For 9 crystals that contain molybdenum, density, density of states near the Fermi level and volume per atom were calculated with rev-vdW-DF2 using VASP. The results are listed below. The mean atomic mass needs no calculation. It is fixed by the formula.

| crystal | structure | density (g/cm³) | DOS within 0.2 eV of the Fermi level (states/eV per atom) | volume per atom (Å³) | mean atomic mass (u) |
|---|---|---|---|---|---|
| Mo3Sn | Pm-3n | 10.2 | 0.6 | 16.52 | 102 |
| MoSnTe3Se | P3m1 | 6.9 | 0.4 | 27.15 | 113 |
| NbMoSe4 | Cm | 6.7 | 0.6 | 20.86 | 84 |
| VMoP2Cl2 | P-6m2 | 4.6 | 0.9 | 16.82 | 47 |
| ReMoSe4 | R3m | 8.1 | 0.6 | 20.37 | 100 |
| MoSbS3 | P3m1 | 5.0 | 0.5 | 21.02 | 63 |
| ZrMoS4 | P2/m | 4.5 | 0.6 | 19.35 | 53 |
| VMoP2I2 | P-6m2 | 5.4 | 0.9 | 23.86 | 77 |
| CrMoN3F3 | Cm | 3.5 | 0.2 | 14.60 | 31 |

- Crystals with a higher mean atomic mass mostly have a higher density as well.
- The tendency does not hold for MoSnTe3Se and Mo3Sn. With mean atomic mass values of 113 u and 102 u, the density of MoSnTe3Se is lower: 6.9 g/cm³ against 10.2 g/cm³.
- The lower density of MoSnTe3Se comes from looser packing, not from lighter atoms. Its volume per atom is 27.15 Å³, compared with 16.52 Å³ for Mo3Sn, while its atoms are the heavier ones.
- The highest density in the table belongs to Mo3Sn at 10.2 g/cm³, the lowest to CrMoN3F3 at 3.5 g/cm³.